For 8 gallium vacancies we have calculated the maximum shift of a host atom and maximum atomic spin moment with PBE, and the runs were done in GPAW. The results are tabulated below.

```
crystal   crystal structure                                             defect  max. shift of a host atom (Å)  max. spin moment of an atom (μB)
AlGa5Se6                  –  Ga vacancy (site 3 of 3), sheet, cell of 35 atoms                            2.3                              0.11
Ga7Te10                 R32         Ga vacancy (site 1 of 3), cell of 33 atoms                            1.4                              0.05
GaInSe2                   –                Ga vacancy, sheet, cell of 31 atoms                            1.2                              0.03
AlGa3S6                  Cm         Ga vacancy (site 3 of 3), cell of 29 atoms                            1.0                              0.20
Ga2CdTe4                I-4         Ga vacancy (site 2 of 2), cell of 34 atoms                            0.8                              0.09
GaS                       –                Ga vacancy, sheet, cell of 35 atoms                            0.8                              0.14
GaF3                   R-3c                       Ga vacancy, cell of 31 atoms                            0.6                              0.37
Ga2CdS4                 I-4         Ga vacancy (site 2 of 2), cell of 34 atoms                            0.1                              0.32
```

The largest maximum atomic spin moment in the table belongs to the Ga vacancy in GaF3 (0.37 μB), and the smallest to the Ga vacancy in GaInSe2 (0.03 μB). On the whole, crystals with a larger maximum atomic spin moment have a smaller maximum shift of a host atom. The tendency is not without exceptions. The Ga vacancy in AlGa5Se6 goes against this: its maximum atomic spin moment is larger than that of the Ga vacancy in GaInSe2 (0.11 μB against 0.03 μB), yet its maximum shift of a host atom is larger (2.3 Å against 1.2 Å).